Listed here are 10 single layers, each with its density of states near the Fermi level and mean nearest-neighbour distance as calculated in VASP at the PBEsol level.

| crystal | DOS within 0.2 eV of the Fermi level (states/eV per atom) | mean nearest-neighbour distance (Å) |
|---|---|---|
| ZrSn3Se8 | 0.1 | 2.6988 |
| ZrTiP2Cl2 | 0.1 | 2.4862 |
| Ti3Se2S4 | 0.2 | 2.4180 |
| CdCu3O4 | 0.3 | 1.9316 |
| HfTaSe4 | 0.4 | 2.6019 |
| SnTe5 | 0.5 | 2.9381 |
| TiBi3Te6 | 0.5 | 2.9175 |
| VPtTe2Se2 | 0.5 | 2.5128 |
| TaWTe2S2 | 0.6 | 2.5208 |
| NbMoSe2S2 | 0.7 | 2.4595 |

If we separate out the 4 crystals that contain tellurium, their mean density of states near the Fermi level is 0.5 states/eV per atom, against 0.3 states/eV per atom for the remainder of the table. No clear trend links the density of states near the Fermi level to the mean nearest-neighbour distance in the data shown here.